This file holds mean nearest-neighbour distance and formation energy for 14 crystals that contain silver. The values come from PBEsol calculations run in Quantum ESPRESSO 7.5. Mean atomic mass comes from the chemical formula, not from the calculations.

| crystal | structure | mean nearest-neighbour distance (Å) | formation energy (eV/atom) | mean atomic mass (u) |
|---|---|---|---|---|
| AgPt | NiAs type | 2.77 | −0.033 | 151 |
| RbCuAgBr4 | P4/nmm | 2.65 | −0.712 | 82 |
| CsRbAg4I6 | Amm2 | 2.97 | −0.812 | 118 |
| Hf4Al6AgAu | C2/m | 2.76 | −0.477 | 98 |
| Cu2AgCl3 | I-4m2 | 2.34 | −0.408 | 57 |
| CaAg3Pt2 | P6/mmm | 2.78 | −0.250 | 126 |
| LiAg5Ge2 | Pm | 2.79 | −0.053 | 86 |
| LiAgCO3 | Cc | 1.55 | −1.341 | 29 |
| Co2NiAg | R3m | 2.45 | 0.229 | 71 |
| CuAgO | Cmcm | 2.01 | −0.236 | 62 |
| Sr2AgAuO4 | C2/m | 2.16 | −1.589 | 68 |
| AgInTe2 | R-3m | 2.94 | −0.171 | 119 |
| In3AgO2 | R-3m | 2.13 | −0.301 | 81 |
| LaAlAg2O4 | C2/m | 2.02 | −1.924 | 56 |

The mean nearest-neighbour distance is largest for CsRbAg4I6 and smallest for LiAgCO3. The values are 2.97 Å and 1.55 Å. Sorting by mean atomic mass roughly sorts by mean nearest-neighbour distance too. Crystals with a higher mean atomic mass mostly have a larger mean nearest-neighbour distance. One exception is AgPt. It has a higher mean atomic mass than CsRbAg4I6 (151 u against 118 u), but its mean nearest-neighbour distance is smaller (2.77 Å against 2.97 Å).